Listed below are 9 films that contain arsenic with their ionisation energy, electron affinity and band gap, as obtained from HSE03 calculations in VASP. The calculations used structures previously relaxed with PBEsol.

| crystal | crystal structure | film | ionisation energy (eV) | electron affinity (eV) | band gap (eV) |
|---|---|---|---|---|---|
| Ti2Rh2SbAs(110) | – | 8 Å, Sb at the surface | 4.3 | 4.1 | 0.3 |
| In2SbAs(110) | – | 9 Å, Sb at the surface | 4.7 | 3.6 | 1.1 |
| In3SbAs2(11-20) | P3m1 | 6.6 Å | 5.1 | 4.4 | 0.7 |
| GaIn2As3(100) | I-4m2 | 6.3 Å | 5.1 | 4.5 | 0.6 |
| Al5As3P2(010) | Cm | 5.9 Å | 5.8 | 5.0 | 0.7 |
| Al3As2P(11-20) | P3m1 | 9.9 Å | 5.8 | 4.5 | 1.3 |
| ZnSiAs2(110) | I-42d | 4.0 Å | 5.8 | 4.2 | 1.6 |
| Al2AsP(11-20) | R3m | 7.9 Å | 5.9 | 4.2 | 1.7 |
| Al3B5As2N10(11-20) | – | 7 Å, As at the surface | 6.3 | 3.2 | 3.1 |

Across the table, the band gap ranges from 0.3 eV for Ti2Rh2SbAs(110) to 3.1 eV for Al3B5As2N10(11-20). Where the band gap is larger, the ionisation energy is mostly higher as well. The tendency does not hold in every case. Compare In2SbAs(110) and In3SbAs2(11-20): the former has the larger band gap (1.1 eV against 0.7 eV), but its ionisation energy is lower (4.7 eV against 5.1 eV). Averaged over the 4 crystals that contain aluminium, the band gap is 1.7 eV. Over the others it is 0.9 eV.